# Calculated density of states near the Fermi level and Fermi velocity of crystals of two elements

Calculated values of the density of states near the Fermi level and Fermi velocity are given below for 13 crystals of two elements. They were obtained with PBEsol, using GPAW. Prior to these calculations, the structures had been relaxed with LDA. It should be borne in mind that the mean atomic mass is determined by the chemical formula alone and was not calculated.

| crystal | structure | DOS within 0.2 eV of the Fermi level (states/eV per atom) | mean Fermi velocity (×10⁵ m/s) | mean atomic mass (u) |
|---|---|---|---|---|
| NbGe2 | I4/mmm | 0.303 | 7.0 | 79 |
| TiMo | CsCl type | 1.611 | 4.5 | 72 |
| MoP | WC type | 0.382 | 6.3 | 63 |
| HgPd | P4/mmm | 0.249 | 10.0 | 154 |
| MnFe | CsCl type | 1.067 | 3.2 | 55 |
| Co2Pd | CdI2 type | 0.812 | 4.0 | 75 |
| CeTe | CsCl type | 3.836 | 1.0 | 134 |
| TiRu | CsCl type | 0.253 | 7.5 | 74 |
| NiSi | P4/mmm | 0.384 | 4.8 | 43 |
| TiSi | Cmmm | 0.548 | 4.7 | 38 |
| CoSi2 | fluorite | 0.333 | 7.6 | 38 |
| ScSb | rock salt | 0.183 | 7.1 | 83 |
| TiMo | Cmmm | 1.073 | 4.9 | 72 |

The highest Fermi velocity in the table is found for HgPd (10.0 ×10⁵ m/s), and the lowest Fermi velocity for CeTe (1.0 ×10⁵ m/s). Crystals with a higher Fermi velocity tend to have a lower density of states near the Fermi level. Comparison of TiMo (CsCl type) with MnFe shows a departure from this pattern. The Fermi velocity of TiMo (CsCl type) is higher (4.5 ×10⁵ m/s compared with 3.2 ×10⁵ m/s), whereas its density of states near the Fermi level is higher (1.611 states/eV per atom compared with 1.067 states/eV per atom).